For 7 crystals of three elements we have calculated the band gaps with sX-LDA, and the runs were done in VASP. The results are tabulated below. These runs used structures relaxed previously with HSE06. Mean atomic masses are worked out from the formulae alone and are not part of the computed results.

| crystal | structure | mean atomic mass (u) | band gap (eV) |
|---|---|---|---|
| BaCu2O2 | I4_1/amd | 59.3 | 2.98 |
| AlBN2 | R3m | 16.5 | 4.16 |
| Ca5TeSe4 | I4/m | 64.4 | 2.52 |
| LaLuS3 | Pnma | 82.0 | 2.95 |
| Sc2Sn2O7 | C2/m | 39.9 | 4.44 |
| Sr3Al2O6 | I4/mmm | 37.5 | 3.44 |
| Ga2In3P5 | I-4m2 | 63.9 | 1.23 |

By and large, the band gap falls as the mean atomic mass rises. Crystals whose mean atomic mass is higher tend to have a band gap that is smaller. LaLuS3 goes against this: its mean atomic mass is higher than that of Ga2In3P5 (82.0 u against 63.9 u), yet its band gap is larger (2.95 eV against 1.23 eV). Splitting the table, the 3 crystals that contain oxygen average 3.62 eV in band gap, and the rest average 2.71 eV. Although the mean atomic mass of Ca5TeSe4 (64.4 u) is close to that of Ga2In3P5 (63.9 u), the band gap is quite different, 2.52 eV for Ca5TeSe4 and 1.23 eV for Ga2In3P5. Of the crystals listed, Sc2Sn2O7 has the largest band gap, at 4.44 eV, whilst Ga2In3P5 has the smallest, at 1.23 eV.